The table below lists the mean nearest-neighbour distance and density of states near the Fermi level of 14 sheets that contain platinum, calculated with rev-vdW-DF2 in VASP.

```
crystal             form  mean nearest-neighbour distance (Å)  DOS within 0.2 eV of the Fermi level (states/eV per atom)
NiPtS2          2 layers                               2.2473                                                      0.589
PtSeS           5 layers                               2.4594                                                      0.158
PdPtTeS         4 layers                               2.4856                                                      0.573
CrPt3Se8    single layer                               2.5150                                                      0.479
TiPtTeSe3       2 layers                               2.5198                                                      0.250
PtSe2           4 layers                               2.5331                                                      0.233
HfPtTe2S2   single layer                               2.5393                                                      0.313
ZrPtTe2S2   single layer                               2.5483                                                      0.331
TiPtTe2Se2  single layer                               2.5773                                                      0.349
HfPtTeSe3       2 layers                               2.5848                                                      0.272
Pt3Te2Se4       2 layers                               2.5932                                                      0.305
PtTe        single layer                               2.6159                                                      0.596
PtTeSe          4 layers                               2.6184                                                      0.321
TaPtTe5         2 layers                               2.7369                                                      0.274
```

The density of states near the Fermi level ranges from 0.158 states/eV per atom for PtSeS to 0.596 states/eV per atom for PtTe. No clear connection between the mean nearest-neighbour distance and the density of states near the Fermi level can be seen in this table. PtTe (mean nearest-neighbour distance 2.6159 Å, density of states near the Fermi level 0.596 states/eV per atom) and PtTeSe (mean nearest-neighbour distance 2.6184 Å, density of states near the Fermi level 0.321 states/eV per atom) show that two crystals with nearly equal mean nearest-neighbour distance can differ clearly in density of states near the Fermi level.